Using SIESTA at the AM05 level, we calculated the lattice parameter a, density and band gap of 6 crystals of space group P-6m2 that contain oxygen. The results are tabulated below.

| crystal | a (Å) | density (g/cm³) | band gap (eV) |
|---|---|---|---|
| La2ScAlO6 | 3.75 | 5.19 | 3.3 |
| Y2ScAlO6 | 3.53 | 4.54 | 3.1 |
| BaSrO2 | 3.66 | 5.75 | 2.7 |
| ScAlIn2O6 | 3.38 | 5.48 | 2.1 |
| ScAlBi2O6 | 3.60 | 6.99 | 1.2 |
| In4SeSO4 | 3.70 | 6.76 | 0.0 |

At 3.75 Å, the lattice parameter a of La2ScAlO6 is the largest in the set. At the other end, ScAlIn2O6 has a lattice parameter a of 3.38 Å. There is no obvious connection between the lattice parameter a and the band gap of these crystals.

Some of the crystals considered here exist only on paper, and the calculations do not show which of them can be made.